Tabulated electron affinity, ionisation energy and band gap of films with (10-10) faces

Listed below are 8 films with (10-10) faces together with their electron affinity, ionisation energy and band gap. These values were obtained from PBEsol calculations in VASP. Prior to these calculations, all structures were relaxed with PBE.

```
crystal        crystal structure    film  electron affinity (eV)  ionisation energy (eV)  band gap (eV)
CdS(10-10)                P6_3mc  10.9 Å                   4.679                   5.812            1.1
CdSe(10-10)             wurtzite   7.6 Å                   4.464                   5.755            1.3
ZnSe(10-10)             wurtzite  10.5 Å                   4.142                   5.723            1.6
TiSiC2(10-10)             P6_3mc  14.0 Å                   4.373                   4.866            0.5
MgS(10-10)                P6_3mc  10.5 Å                   4.063                   4.333            0.3
NaS(10-10)                 P-62m   4.4 Å                   2.494                   3.536            1.0
NaSrP(10-10)               P-62m  20.0 Å                   2.087                   2.698            0.6
BaLiBi(10-10)              P-62m  21.8 Å                   2.222                   2.638            0.4
```

As a rule, though not without exceptions, the crystals with the higher ionisation energy are also those with the larger electron affinity. This does not hold for ZnSe(10-10) and TiSiC2(10-10). The ionisation energy is 5.723 eV for ZnSe(10-10) and 4.866 eV for TiSiC2(10-10), whereas the electron affinity is 4.142 eV for ZnSe(10-10) and 4.373 eV for TiSiC2(10-10), so that the electron affinity of ZnSe(10-10) is smaller. Of the crystals in the table, CdS(10-10) has the largest electron affinity, at 4.679 eV, and NaSrP(10-10) has the smallest, at 2.087 eV.